Substitution energy and gap between filled and empty levels calculated for tin-doped crystals

For 6 tin-doped crystals, the substitution energy and gap between filled and empty levels were computed at the r2SCAN level with VASP 6.6.1. The results are collected in the table.

\begin{tabular}{lrrrr}
\hline
crystal & crystal structure & defect & substitution energy (eV) & gap between filled and empty levels (eV) \\
\hline
InS & – & Sn-doped, sheet, cell of 36 atoms & 1.7 & 0.000 \\
B3AsP2 & Imm2 & Sn-doped, cell of 30 atoms & 2.6 & 0.000 \\
GaP & wurtzite & Sn-doped, cell of 36 atoms & 2.1 & 0.000 \\
Sr3SiO & Pnma & Sn-doped, cell of 40 atoms & -0.9 & 0.488 \\
PbTiO3 & P4mm & Sn-doped, cell of 40 atoms & 0.4 & 1.727 \\
GeO2 & P4\_2/mnm & Sn-doped, cell of 48 atoms & 0.5 & 2.368 \\
\hline
\end{tabular}

For the 3 crystals that contain oxygen, the gap between filled and empty levels averages 1.528 eV, whereas the remaining crystals average 0.000 eV. Crystals with a larger gap between filled and empty levels tend to have a lower substitution energy. An exception is formed by Sn-doped GeO2 and Sn-doped Sr3SiO: the gap between filled and empty levels of Sn-doped GeO2 (2.368 eV) is larger than that of Sn-doped Sr3SiO (0.488 eV), yet its substitution energy (0.5 eV) is higher than that of Sn-doped Sr3SiO (−0.9 eV). The defects are taken as neutral, and their energies refer to atoms exchanged with the pure elements.